This table collects calculated mean nearest-neighbour distance, density and lattice parameter b for 6 crystals of space group P2_1. The calculations used SCAN and were carried out in VASP 6.6.1. The mean atomic mass is computed from the formula and is not an output of the calculations.

| crystal | mean nearest-neighbour distance (Å) | density (g/cm³) | mean atomic mass (u) | b (Å) |
|---|---|---|---|---|
| SiGe5 | 2.45 | 5.300 | 65.2 | 5.89 |
| GeSn | 2.59 | 6.158 | 95.7 | 6.39 |
| Ge5Pb | 2.53 | 6.794 | 95.1 | 6.16 |
| LuNbO4 | 2.01 | 7.916 | 55.3 | 5.14 |
| Al2NiPt | 2.44 | 9.785 | 76.9 | 4.73 |
| LuTaO4 | 2.02 | 10.088 | 70.0 | 5.15 |

Across the table, GeSn is at the top end of the mean nearest-neighbour distance range with 2.59 Å, and LuNbO4 is at the bottom end with 2.01 Å. Ranked by mean nearest-neighbour distance, the crystals largely follow the same ranking in lattice parameter b, but the match is not exact. One exception is Al2NiPt compared with LuNbO4. Its mean nearest-neighbour distance of 2.44 Å exceeds the 2.01 Å of LuNbO4, while its lattice parameter b of 4.73 Å is smaller than the 5.14 Å of LuNbO4.